### Point defects in crystals that contain sodium: calculated distance to the site's neighbours and change in volume per atom

The distance to the site's neighbours and change in volume per atom of 11 point defects in crystals that contain sodium have been calculated with PBEsol, using the unnamed plane-wave code. The results are collected in the following table.

| crystal | crystal structure | defect | mean distance to neighbours (Å) | change in volume (%) |
|---|---|---|---|---|
| Na4TiP2O9 | Cmme | Cd-doped, cell of 32 atoms | 2.308 | -0.12 |
| NaTiO2 | R3m | Pb-doped, cell of 28 atoms | 2.405 | 8.34 |
| Th3Na | Cu3Au type | Zr-doped, cell of 32 atoms | 3.433 | -0.58 |
| NaY2CuS4 | Cmcm | 6.25% As | 2.399 | 0.89 |
| Ba2NaTa3O9 | P-3m1 | S-doped, cell of 30 atoms | 2.387 | 2.86 |
| NaPt3B | P6/mmm | 25% Se | 2.350 | 6.24 |
| NaCdSb | Pnma | Cu-doped, cell of 24 atoms | 2.695 | -3.03 |
| Na2In3AgS6 | C2/m | Sb-doped, cell of 36 atoms | 2.886 | 2.54 |
| Na2SO4 | Fddd | N-doped, cell of 28 atoms | 1.554 | 1.07 |
| NaLiAsPN4 | I-4 | C-doped, cell of 32 atoms | 1.812 | 1.27 |
| NaV3O8 | P2_1/m | 8.33% Hf | 2.018 | 2.27 |

The values show no evident connection between the distance to the site's neighbours and the change in volume per atom.